## Calculated volume per atom, bulk modulus and Grüneisen parameter across crystals that contain cobalt

Below are 10 crystals that contain cobalt. For each one the table gives the volume per atom, bulk modulus and Grüneisen parameter, as calculated with PBEsol in VASP 6.6.1.

\begin{tabular}{lrrrr}
\hline
crystal & structure & volume per atom (Å³) & bulk modulus (GPa) & Grüneisen parameter at 300 K \\
\hline
CoAgO2 & P6\_3/mmc & 10.69 & 188 & 1.306 \\
Be5Co & F-43m & 7.92 & 154 & 1.396 \\
NaLi2Co3O6 & C2/m & 8.43 & 156 & 1.508 \\
ZrCo2Si2 & I4/mmm & 13.15 & 200 & 1.633 \\
CoNiSi4 & P4/mmm & 12.65 & 183 & 1.661 \\
Al2CoRu & P4/mmm & 12.30 & 206 & 1.714 \\
AlGaCo2 & Heusler & 11.34 & 199 & 1.845 \\
Co4Si3Ge & R3 & 10.89 & 227 & 1.859 \\
NbCo2Rh & P4/mmm & 12.47 & 268 & 2.028 \\
CoRuSi2 & P4/mmm & 11.42 & 258 & 2.469 \\
\hline
\end{tabular}

At the top end of the bulk modulus range sits NbCo2Rh with 268 GPa, and at the bottom end sits Be5Co with 154 GPa. In most cases, the crystals with a larger Grüneisen parameter also show a higher bulk modulus. Exceptions exist. For NaLi2Co3O6, the Grüneisen parameter is 1.508 and the bulk modulus 156 GPa, for CoAgO2 they are 1.306 and 188 GPa, so the Grüneisen parameter of NaLi2Co3O6 is larger while its bulk modulus is lower.